### Crystals that contain aluminium compared by volume per atom and shear modulus

For 8 crystals that contain aluminium we calculated the volume per atom and shear modulus with PET-OMat-S+D3(BJ), using UPET. The results are collected in the table below.

```
crystal	structure	volume per atom (Å³)	shear modulus (GPa)
Al2In2SbAsP2	Pm	25.52	30.3
YAlIn2N4	Ama2	14.76	49.7
Al2In4Se3S3	Cm	23.67	16.5
Al2Ga2InN5	Cm	11.79	98.1
Al2Ga5InP8	Cm	20.85	44.9
Sc5AlN6	P2/m	10.77	155.6
AlGa5Sb6	Cm	28.85	30.1
Al3Ga2InSb6	C2	29.91	26.4
```

- Of the crystals listed, Al3Ga2InSb6 has the largest volume per atom (29.91 Å³) and Sc5AlN6 has the smallest volume per atom (10.77 Å³).
- Sorting by shear modulus and by volume per atom gives broadly opposite orders, since crystals with a higher shear modulus tend to have a smaller volume per atom.
- A counterexample: AlGa5Sb6 (shear modulus 30.1 GPa, volume per atom 28.85 Å³) and Al2In4Se3S3 (shear modulus 16.5 GPa, volume per atom 23.67 Å³). The shear modulus of AlGa5Sb6 is higher, yet its volume per atom is larger.
- For the 3 crystals that contain nitrogen, the mean volume per atom comes to 12.44 Å³. For all others it comes to 25.76 Å³.